The table below gives the maximum shift of a host atom, outward shift of the neighbours and defect formation energy of 10 barium vacancies, as calculated with MACE-MPA-0 in MACE 0.3.16.

```
crystal	crystal structure	defect	max. shift of a host atom (Å)	mean outward shift of neighbours (Å)	defect formation energy (eV)
BaPd2	cubic Laves	Ba vacancy, cell of 23 atoms	0.454	-0.06	1.50
Ba3LiRu2O9	P6_3/mmc	Ba vacancy (site 2 of 2), cell of 29 atoms	0.378	0.03	6.85
Ba3ZrTi2O9	P-3m1	Ba vacancy (site 2 of 2), cell of 29 atoms	0.172	0.03	7.87
BaSi2	Pnma	Ba vacancy (9-fold site), cell of 23 atoms	0.205	0.02	3.00
Ba2YInTe5	Cmc2_1	Ba vacancy (site 2 of 2), cell of 35 atoms	0.119	0.07	4.77
Ba2SrTi3O9	Pmm2	Ba vacancy, cell of 29 atoms	0.119	0.04	8.05
BaSrPt2As2	P-3m1	Ba vacancy, cell of 23 atoms	0.057	-0.01	3.59
Ba5SrO6	C2/m	Ba vacancy (site 1 of 3), cell of 23 atoms	0.288	0.26	5.34
BaSrCl4	P4/mmm	Ba vacancy, cell of 23 atoms	0.270	0.26	9.43
Ba2HfTiO6	Amm2	Ba vacancy, cell of 29 atoms	0.102	0.07	8.06
```

A tendency can be seen for the defect formation energy to be higher where the outward shift of the neighbours is larger. An exception is seen with the Ba vacancy in Ba2YInTe5 and the Ba vacancy in Ba3ZrTi2O9: the Ba vacancy in Ba2YInTe5 has the larger outward shift of the neighbours (0.07 Å against 0.03 Å), yet its defect formation energy (4.77 eV) is lower than that of the Ba vacancy in Ba3ZrTi2O9 (7.87 eV). Averaged over the 3 crystals that contain titanium, the defect formation energy comes to 7.99 eV. The other crystals give a mean of 4.93 eV. Neutral defects were assumed throughout, with energies referred to exchange of atoms with the pure elements.